Below you find the surface energy and ionisation energy of 15 films with (100) faces. None of these values were measured. They were calculated with PBEsol in Quantum ESPRESSO 7.5.

```
crystal          crystal structure    film  surface energy (J/m²)  ionisation energy (eV)
KGaF4(100)                   I-4m2   7.4 Å                   0.03                     8.6
AlGaO3(100)                   C2/m   5.9 Å                   0.54                     7.2
SnSiO4(100)                 Pmn2_1   7.4 Å                   1.62                     6.5
CsPbBr3(100)                I4/mcm   8.1 Å                   0.12                     6.1
YScO3(100)                    C2/m  11.6 Å                   0.85                     6.0
PbHBrO(100)                   Pnma   3.6 Å                   0.30                     6.0
YAlO3(100)                    Pnma   5.3 Å                   1.52                     5.8
GaInN2(100)                 Pmn2_1   8.4 Å                   1.45                     5.5
Cd3Te2Se(100)                I-4m2   9.0 Å                   0.27                     5.3
AlIn2N3(100)                Cmc2_1  15.3 Å                   1.62                     5.3
AlInAs2(100)                Pmn2_1   6.2 Å                   0.69                     5.3
Zn5TeSeS3(100)                Imm2   5.9 Å                   0.46                     5.1
Cd2TeSe(100)                P4/nmm   4.2 Å                   0.34                     4.7
ZrTiSi2Ge2(100)                 C2   4.4 Å                   1.50                     4.3
La2BiN(100)                 P4/nmm   4.8 Å                   0.77                     3.1
```

Next, compare the surface energy with the ionisation energy. In this table, the two show no clear relation. Some crystals contain gallium. There are 3 of them. On average, their ionisation energy is 7.1 eV. For the others, the average is 5.3 eV.